Calculations with r2SCAN+SOC in the unnamed code gave the density of states near the Fermi level and work function of 15 films that contain tungsten, which are collected in the table below. Relaxation of the crystal structures had been carried out beforehand with r2SCAN.

| crystal | crystal structure | film | DOS within 0.2 eV of the Fermi level (states/eV per atom) | work function (eV) |
|---|---|---|---|---|
| VW3(010) | Cmmm | 4.4 Å | 1.18 | 4.74 |
| Nb4WMo5(110) | P4/mmm | 6.8 Å | 1.10 | 4.62 |
| Ta5RuW4(110) | P4/mmm | 6.8 Å | 0.94 | 4.83 |
| WMo8(100) | I4/mmm | 9.4 Å | 0.93 | 3.76 |
| ThWB4(010) | Cmmm | 4.8 Å | 0.81 | 3.26 |
| Nb5W2(100) | I4/mmm | 4.8 Å | 0.80 | 3.56 |
| Ta3WMo2(101) | P4/mmm | 9.1 Å | 0.80 | 3.82 |
| Ta5W4Mo(101) | P4/mmm | 12.6 Å | 0.68 | 4.01 |
| WSiGe(100) | I4mm | 6.5 Å | 0.67 | 4.95 |
| Ti5Ru4W(101) | P4/mmm | 9.0 Å | 0.58 | 3.66 |
| V3Al2WC2(11-20) | P3m1 | 7.3 Å | 0.54 | 3.94 |
| NbWCN(11-20) | P3m1 | 8.7 Å | 0.47 | 4.38 |
| VWN2(100) | Imm2 | 9.8 Å | 0.42 | 4.55 |
| TiWO4(100) | I-4m2 | 3.9 Å | 0.35 | 3.98 |
| W2MoSi6(100) | C2/m | 11.7 Å | 0.30 | 4.54 |

Of the crystals in the table, VW3(010) had the highest density of states near the Fermi level, at 1.18 states/eV per atom, and W2MoSi6(100) the lowest, at 0.30 states/eV per atom. The density of states near the Fermi level and the work function did not appear to be related in any clear way for these crystals. With almost the same density of states near the Fermi level (0.68 states/eV per atom against 0.67 states/eV per atom), Ta5W4Mo(101) and WSiGe(100) still differed markedly in work function (4.01 eV against 4.95 eV).